**Computed minimum optical phonon frequency and maximum atomic spin moment across crystals that contain ruthenium**

What follows is a table of minimum optical phonon frequency and maximum atomic spin moment for 6 crystals that contain ruthenium, computed with LDA in the unnamed code.

| crystal | structure | min. optical phonon at Γ (cm⁻¹) | max. spin moment of an atom (μB) |
|---|---|---|---|
| MnRuGe | P6_3/mmc | -101 | 2.4 |
| Gd2MnRuO6 | Fm-3m | -297 | 6.8 |
| EuRu4P12 | Im-3 | 88 | 6.6 |
| La2CoRuO6 | Fm-3m | -203 | 1.5 |
| Y2MnRuO6 | Fm-3m | -331 | 2.1 |
| BaSrRu2O6 | Imm2 | -57 | 0.6 |

For BaSrRu2O6 the maximum atomic spin moment is 0.6 μB, the smallest in the set, whereas Gd2MnRuO6 reaches 6.8 μB, the largest. For these crystals, knowing the maximum atomic spin moment tells you little about the minimum optical phonon frequency.

If you see a negative value among the phonon frequencies, it stands for an imaginary frequency. So the structure in this form is not stable.